**Calculated density and band gap for crystals of space group I-42m**

Here we look at 11 crystals of space group I-42m. Their density and band gap were calculated with PBEsol in VASP and are given in the table.

```json
[
  {"crystal": "BaCaZr2O6", "density (g/cm³)": 5.509, "band gap (eV)": 3.7},
  {"crystal": "SrCaTi2O6", "density (g/cm³)": 4.634, "band gap (eV)": 2.2},
  {"crystal": "Cu3BiS4", "density (g/cm³)": 5.560, "band gap (eV)": 0.0},
  {"crystal": "NaScZr2O6", "density (g/cm³)": 4.617, "band gap (eV)": 3.1},
  {"crystal": "Li2GePbS4", "density (g/cm³)": 4.328, "band gap (eV)": 2.2},
  {"crystal": "ZrHfNb2O8", "density (g/cm³)": 7.611, "band gap (eV)": 0.0},
  {"crystal": "GaInAu2S4", "density (g/cm³)": 6.626, "band gap (eV)": 0.0},
  {"crystal": "SrEuTi2O6", "density (g/cm³)": 6.136, "band gap (eV)": 0.0},
  {"crystal": "Zn2SeS", "density (g/cm³)": 4.832, "band gap (eV)": 1.6},
  {"crystal": "Zr3TiSe8", "density (g/cm³)": 5.711, "band gap (eV)": 0.2},
  {"crystal": "Ga2HgS4", "density (g/cm³)": 5.061, "band gap (eV)": 1.4}
]
```

Crystals with a larger band gap mostly have a lower density. The tendency does not hold everywhere. Compare BaCaZr2O6 and SrCaTi2O6: the band gap is 3.7 eV for BaCaZr2O6 and 2.2 eV for SrCaTi2O6, while the density is 5.509 g/cm³ for BaCaZr2O6 and 4.634 g/cm³ for SrCaTi2O6, so the density of BaCaZr2O6 is higher. As is usual for PBEsol, the calculated band gaps are expected to be somewhat smaller than measured ones.